I calculated the lattice parameter a, elastic constant C33 and elastic constant C13 of 8 crystals of space group P-62m that contain selenium with PET-OMat-S in UPET 0.3.1 and list the results in the table below.

```
crystal   a (Å)  C33 (GPa)  C13 (GPa)
Lu3Sc5Se   8.50      83.03      35.36
V3As2Se3   7.07      69.33      33.25
Tl5AgSe3   8.82      18.65       5.57
Cs5AgSe3   9.65      17.81       2.29
K5CuSe3    8.75      27.17       1.38
K5LiSe3    8.79      22.83       0.59
Rb5AgSe3   9.28      18.43       0.50
K5AgSe3    8.94      21.63       0.17
```

In general, the elastic constant C33 is lower where the lattice parameter a is larger, although the trend is not strict. An exception is found for Lu3Sc5Se and V3As2Se3: the lattice parameter a of Lu3Sc5Se is larger (8.50 Å against 7.07 Å), yet its elastic constant C33 is higher (83.03 GPa against 69.33 GPa). I find the largest lattice parameter a for Cs5AgSe3 and the smallest for V3As2Se3, at 9.65 Å and 7.07 Å respectively. Averaged over the 4 crystals that contain silver, the lattice parameter a is 9.17 Å. The remaining crystals average 8.28 Å. The series K5AgSe3 8.94 Å, Rb5AgSe3 9.28 Å, Cs5AgSe3 9.65 Å shows a steady rise in lattice parameter a from one member to the next.